# Effective electron mass and effective hole mass for a set of crystals of space group Cmc2_1 that contain selenium

For 6 crystals of space group Cmc2_1 that contain selenium, effective electron mass and effective hole mass were calculated with GLLB-SC using GPAW. The results are given below. Structures used here come from an earlier relaxation with r2SCAN.

| crystal | electron mass (mₑ) | hole mass (mₑ) |
|---|---|---|
| Cs2Se3 | 0.6 | 3.1 |
| Mg3Se2S | 0.3 | 0.8 |
| Mg2CdSe2S | 0.2 | 0.7 |
| MgZnCdTeSe2 | 0.1 | 0.4 |
| Zn3Se2S | 0.1 | 0.4 |
| Cd3TeSe2 | 0.1 | 0.2 |

The data show a tendency for effective electron mass to increase with effective hole mass: entries with a larger effective hole mass mostly have a larger effective electron mass. Of all entries, Cs2Se3 shows the largest effective hole mass (3.1 mₑ) and Cd3TeSe2 the smallest (0.2 mₑ).